Using r2SCAN+rVV10 in VASP, we calculated the formation energy, band gap and volume per atom of 11 crystals of space group P-43m, and the results are listed below.

```
crystal      formation energy (eV/atom)  band gap (eV)  volume per atom (Å³)
Na2Mg3Te4                        -0.976          2.715                33.327
Ti4NiPt3Ge4                      -0.900          0.805                16.791
Zn4TeS3                          -0.840          1.656                21.413
Ti4Ni3PtGe4                      -0.785          0.379                15.442
H4BrN                            -0.660          4.826                10.498
Zn4Te3S                          -0.608          1.508                25.844
Al4Sb3P                          -0.299          1.170                26.822
Ga4Sb3P                          -0.226          0.185                26.167
Ge5Sn3                            0.042          0.000                27.044
Si3Ge4Sn                          0.063          0.475                22.916
TaSi3Ge4                          0.425          0.000                22.578
```

The table spans formation energy values from -0.976 eV/atom for Na2Mg3Te4 up to 0.425 eV/atom for TaSi3Ge4. On the whole, formation energy and band gap pull in opposite directions here: where the formation energy is higher, the band gap is usually smaller. Exceptions exist. Take H4BrN: its formation energy, -0.660 eV/atom, is higher than that of Ti4NiPt3Ge4, -0.900 eV/atom. Yet its band gap, 4.826 eV, is larger than that of Ti4NiPt3Ge4, 0.805 eV. A mean formation energy of -0.808 eV/atom applies to the 3 crystals that contain tellurium, against -0.293 eV/atom for all other entries.